The density and volume per atom of 19 crystals that contain arsenic are listed in the table below. All values were calculated at the PBEsol level with VASP 6.6.1.

| crystal | structure | density (g/cm³) | volume per atom (Å³) |
|---|---|---|---|
| Au3RhAs2 | P-3m1 | 12.74 | 18.3 |
| TaAs | WC type | 12.45 | 17.1 |
| TaAs | I4_1md | 12.42 | 17.1 |
| In3SbAs4 | R-3m | 6.95 | 22.9 |
| SbAs | R3m | 6.53 | 25.0 |
| GaInTlAs3 | C222_1 | 6.31 | 26.9 |
| GaAs | WC type | 6.15 | 19.5 |
| As2Se | Ima2 | 5.79 | 21.9 |
| As2Se | P1 | 5.79 | 21.9 |
| GaAs | R3m | 5.63 | 21.3 |
| CdGeAs2 | P-4m2 | 5.51 | 25.2 |
| GaAs | wurtzite | 5.30 | 22.7 |
| Zn2AsP3 | P-6m2 | 5.14 | 16.1 |
| BeAs2C | P-4m2 | 4.92 | 14.4 |
| ScAl2As3 | Imm2 | 4.74 | 18.9 |
| Ga2AsP | R3m | 4.72 | 21.6 |
| BAsI6 | Cm | 3.43 | 51.3 |
| BAsCl6 | P4/mmm | 2.96 | 21.0 |
| Na3AsF6 | Fm-3m | 2.90 | 14.8 |

The lowest density is obtained for Na3AsF6, with 2.90 g/cm³, and the highest for Au3RhAs2, with 12.74 g/cm³. No clear relation between the density and the volume per atom is apparent in this table. The density is obtained as the mean atomic mass in u divided by the volume per atom in Å³, multiplied by 1.6605 to give g/cm³.